## Crystals that contain calcium: minimum direct gaps

Below you'll find minimum direct gaps of 6 crystals that contain calcium, as calculated with WC in FLEUR. For the structures themselves, a prior relaxation with PBE+D3(BJ) was used. Unlike the other columns, the mean atomic mass follows from the formula alone.

```
crystal	minimum direct gap (eV)	mean atomic mass (u)
K2CaH2I2	3.4	53
K2CaH2Br2	3.4	40
Rb2CaH2Cl2	3.6	41
Cs2CaH2Cl2	3.8	54
Na2CaH2Cl2	2.5	23
K2CaH2Cl2	3.4	27
```

Mostly, the crystals with a higher mean atomic mass also show a larger minimum direct gap. An exception shows up with K2CaH2I2, whose mean atomic mass of 53 u is higher than that of Rb2CaH2Cl2 (41 u). Its minimum direct gap, 3.4 eV, is nonetheless smaller than the 3.6 eV of Rb2CaH2Cl2. The largest minimum direct gap in the table belongs to Cs2CaH2Cl2 at 3.8 eV, and the smallest to Na2CaH2Cl2 at 2.5 eV.